# Computed ionisation energy, electron affinity and band gap in films that contain silicon

Here are the ionisation energy, electron affinity and band gap I got for 16 films that contain silicon. All values were calculated in Quantum ESPRESSO with PBEsol.

```
crystal,crystal structure,film,ionisation energy (eV),electron affinity (eV),band gap (eV)
SiO2(100),P4_32_12,7.5 Å,8.063,2.4,5.691
Si2N2O(110),Cmc2_1,18.8 Å,6.766,3.0,3.767
SiGeN2O(001),P2_1,9.6 Å,6.519,3.8,2.681
SnSiO4(100),P-42_1m,4.5 Å,7.968,5.3,2.637
Al4SiO8(001),C2/m,7.4 Å,6.591,4.1,2.443
Si3Ge(11-20),P3m1,"7.7 Å, H-capped",4.812,3.2,1.590
Si2P2S(010),Cmc2_1,12.5 Å,5.593,4.4,1.214
Al2SiGeO7(010),Cm,3.9 Å,5.725,4.5,1.196
SiSn(11-20),P3m1,"8.5 Å, H-capped",4.592,3.4,1.155
SiGe(110),zinc blende,"9.8 Å, H-capped",4.474,3.5,0.980
HfSiC2(11-20),R3m,9.8 Å,3.781,3.0,0.794
SrAl2Si2(11-20),P-3m1,4.2 Å,4.096,3.4,0.671
SiC3(11-20),R3m,4.2 Å,4.689,4.2,0.492
Si2Ge5C(11-20),P3m1,7.5 Å,4.926,4.5,0.412
Zr3Si3Se4O8(001),–,"8 Å, Se at the surface",4.771,4.5,0.273
Si2GeSnC2(11-20),P3m1,5.2 Å,4.562,4.5,0.000
```

Crystals with a higher ionisation energy mostly had a larger band gap as well. One exception was Si2Ge5C(11-20): its ionisation energy was higher than that of SiSn(11-20) (4.926 eV against 4.592 eV), yet its band gap was smaller (0.412 eV against 1.155 eV). Of all the crystals in the table, SiO2(100) came out with the highest ionisation energy, 8.063 eV, while HfSiC2(11-20) came out with the lowest ionisation energy, 3.781 eV. I split the table into the 7 crystals that contain oxygen and the remainder. The mean ionisation energy was 6.629 eV for the first group and 4.614 eV for the second. SiO2(100) and SnSiO4(100) had nearly the same ionisation energy (8.063 eV and 7.968 eV) but clearly different band gap: 5.691 eV against 2.637 eV.